Crystals that contain tungsten: mean nearest-neighbour distance, Fermi velocity and density

The workflow computed mean nearest-neighbour distance, Fermi velocity and density for 6 crystals that contain tungsten. It used AM05 as the method and Quantum ESPRESSO as the program. The results are collected in the following table. Unlike the other values, the mean atomic mass requires no calculation. The formula determines it.

```
crystal  structure  mean atomic mass (u)  mean nearest-neighbour distance (Å)  mean Fermi velocity (×10⁵ m/s)  density (g/cm³)
NbWC          P3m1                  96.3                                2.130                             6.4           12.328
WN         WC type                  98.9                                2.181                             7.3           16.341
NbWMo2      P4/mmm                 117.2                                2.741                             7.4           12.278
NbAlW2     Heusler                 121.9                                2.734                             4.6           12.866
FeW3         Fm-3m                 151.8                                2.663                             3.1           17.353
CoW3         Fm-3m                 152.6                                2.656                             2.5           17.567
```

The Fermi velocity is highest for NbWMo2 (7.4 ×10⁵ m/s) and lowest for CoW3 (2.5 ×10⁵ m/s). The Fermi velocity and the density mostly move in opposite directions. Where the Fermi velocity is higher, the density is usually lower.

The tendency does not hold for every pair. For WN, the Fermi velocity is higher than for NbWC (7.3 ×10⁵ m/s and 6.4 ×10⁵ m/s), but the density is higher (16.341 g/cm³ and 12.328 g/cm³). Of the crystals in the table, 3 contain niobium. Their mean Fermi velocity is 6.1 ×10⁵ m/s. For the rest the mean is 4.3 ×10⁵ m/s.